The unnamed code was used with LDA to calculate the band gap and mean nearest-neighbour distance of 8 crystals of space group P4mm. The table gives the results.

| crystal | band gap (eV) | mean nearest-neighbour distance (Å) |
|---|---|---|
| Ba2ZrTiO6 | 2.427 | 2.11 |
| KNbO3 | 1.576 | 2.09 |
| SnPbO3 | 1.453 | 2.12 |
| ZrHfAs3Se | 0.000 | 2.74 |
| Cu2Ag2PBr | 0.000 | 2.44 |
| Cu2Ag2PF | 0.000 | 2.23 |
| Cu2Ag2PCl | 0.000 | 2.40 |
| Cu2Ag2PI | 0.000 | 2.44 |

In mean nearest-neighbour distance, ZrHfAs3Se leads the table with 2.74 Å. KNbO3 comes last with 2.09 Å. Crystals with a larger mean nearest-neighbour distance mostly have a smaller band gap. Check Ba2ZrTiO6 and KNbO3 for yourself. Ba2ZrTiO6 has the larger mean nearest-neighbour distance (2.11 Å, against 2.09 Å for KNbO3), yet its band gap (2.427 eV) is larger than that of KNbO3 (1.576 eV). The mean nearest-neighbour distance is almost equal for Ba2ZrTiO6 (2.11 Å) and SnPbO3 (2.12 Å). The band gap is not: 2.427 eV for Ba2ZrTiO6, 1.453 eV for SnPbO3.